We calculate the volume per atom and density of 9 crystals of two elements with CHGNet 0.3.0, running the chgnet package, and collect the results in this table. The mean atomic mass column needs only the formula of each crystal, not a calculation.

| crystal | structure | volume per atom (Å³) | density (g/cm³) | mean atomic mass (u) |
|---|---|---|---|---|
| SiGe | Cc | 22.1 | 3.787 | 50 |
| Ti3Hg | Pm-3n | 17.8 | 8.022 | 86 |
| TmZn | CsCl type | 21.8 | 8.938 | 117 |
| V3Ga | Pm-3n | 13.7 | 6.765 | 56 |
| TiC | P6_3/mmc | 12.1 | 4.102 | 30 |
| HfO2 | fluorite | 10.9 | 10.717 | 70 |
| TbH2 | fluorite | 12.0 | 7.451 | 54 |
| Ni3Pd | Cu3Au type | 12.0 | 9.791 | 71 |
| TiO2 | C2 | 25.4 | 1.739 | 27 |

TiO2 has the largest volume per atom in the table, at 25.4 Å³, and HfO2 has the smallest, at 10.9 Å³. In most cases, a crystal whose density is higher has a smaller volume per atom. TmZn breaks the pattern relative to TiC. Its density is higher (8.938 g/cm³ against 4.102 g/cm³), while its volume per atom is larger (21.8 Å³ against 12.1 Å³). The atoms of TmZn weigh 117 u on average, compared with 30 u for TiC. This heavier mean mass more than offsets the larger volume per atom and makes TmZn the denser of the two.